For 10 crystals that contain cadmium, the Fermi velocity and density of states near the Fermi level were calculated with LDA in Quantum ESPRESSO. The results are given in the following table. Structural relaxation was carried out in advance with PBE, not with the method used for the values reported here. The mean atomic mass listed in the table is obtained from the formula and not from the calculations.

```
crystal  structure  mean Fermi velocity (×10⁵ m/s)  DOS within 0.2 eV of the Fermi level (states/eV per atom)  mean atomic mass (u)
CdHg2       I4/mmm                           10.73                                                        0.3                 171.2
Hf2Cd       I4/mmm                            3.29                                                        0.7                 156.5
HfCd        P4/nmm                            4.49                                                        0.6                 145.4
CdAg2Pb       Pmm2                            8.66                                                        0.3                 133.8
TlCdAg2       Pmm2                            9.93                                                        0.3                 133.1
InCdAg2       Pmm2                           11.31                                                        0.3                 110.7
ZrCd        P4/nmm                            4.03                                                        0.7                 101.8
Cd2CuAg     P4/mmm                           11.91                                                        0.3                  99.1
ZrCdCu2    Heusler                            5.42                                                        0.4                  82.7
TiCd        P4/nmm                            3.59                                                        0.6                  80.1
```

The Fermi velocity ranges from 3.29 ×10⁵ m/s for Hf2Cd to 11.91 ×10⁵ m/s for Cd2CuAg. As a rule, though not without exceptions, the crystals with the higher density of states near the Fermi level are those with the lower Fermi velocity.

This does not hold for ZrCd and TiCd. The density of states near the Fermi level is 0.7 states/eV per atom for ZrCd and 0.6 states/eV per atom for TiCd, whereas the Fermi velocity is 4.03 ×10⁵ m/s for ZrCd and 3.59 ×10⁵ m/s for TiCd, so that the Fermi velocity of ZrCd is higher. For the 4 crystals in the table that contain silver, the mean Fermi velocity amounts to 10.45 ×10⁵ m/s. The remaining crystals average 5.26 ×10⁵ m/s.